### Calculated minimum direct gaps of crystals of three elements

The minimum direct gaps of 14 crystals of three elements appear in the table that follows. They come from calculations with LDA, carried out in FLEUR. All geometries were taken from earlier relaxations with PBE. Unlike the other columns, the mean atomic mass needs no calculation beyond the formula itself.

```
crystal                minimum direct gap (eV)  mean atomic mass (u)
Ba2TeO (R-3m)                            1.440                   105
ScAuSn (half-Heusler)                    1.273                   120
Hf3Si3N8 (R-3m)                          1.731                    52
Bi2SeO2 (I4/mmm)                         1.221                   106
CaSnO2 (R3m)                             2.308                    48
Na6BrCl5 (Cmmm)                          4.399                    33
MgCdO2 (P4/mmm)                          1.779                    42
Tl3SbS3 (R3m)                            1.482                   119
BaTiO3 (P4mm)                            2.285                    47
Sc3Al2N5 (C2/m)                          1.442                    26
Pb4SeS3 (R-3m)                           0.345                   125
LiGaO2 (P6_3/mmc)                        2.711                    27
BiSbS3 (C2)                              1.488                    85
LiNbO3 (R-3c)                            2.565                    30
```

The mean atomic mass and the minimum direct gap broadly move in opposite directions: the crystals with a higher mean atomic mass are, for the most part, those with a smaller minimum direct gap. This does not hold for every pair. Although the mean atomic mass of CaSnO2 (48 u) is higher than that of Sc3Al2N5 (26 u), the minimum direct gap of CaSnO2 is larger: 2.308 eV against 1.442 eV. At one end of the range of minimum direct gaps stands Na6BrCl5, with 4.399 eV. At the other end is Pb4SeS3, with 0.345 eV.